### Density of states near the Fermi level and Fermi velocity of elemental crystals

Listed here are 8 elemental crystals with their density of states near the Fermi level and Fermi velocity, calculated with PBE in PySCF. We took the structures from earlier relaxations with PBEsol.

| crystal | structure | DOS within 0.2 eV of the Fermi level (states/eV per atom) | mean Fermi velocity (×10⁵ m/s) |
|---|---|---|---|
| Cd | hcp | 0.22 | 14.336 |
| Al | I4_1/amd | 0.49 | 13.927 |
| Si | I4_1/amd | 0.34 | 12.899 |
| Bi | hcp | 0.65 | 11.528 |
| Pt | bcc | 0.96 | 6.809 |
| La | hcp | 1.66 | 4.129 |
| Pd | fcc | 2.10 | 2.939 |
| Tm | hcp | 2.88 | 1.404 |

There is a tendency for the density of states near the Fermi level to decrease as the Fermi velocity increases. An exception is Al. Its Fermi velocity is higher than that of Si (13.927 ×10⁵ m/s against 12.899 ×10⁵ m/s), but its density of states near the Fermi level is higher: 0.49 states/eV per atom against 0.34 states/eV per atom.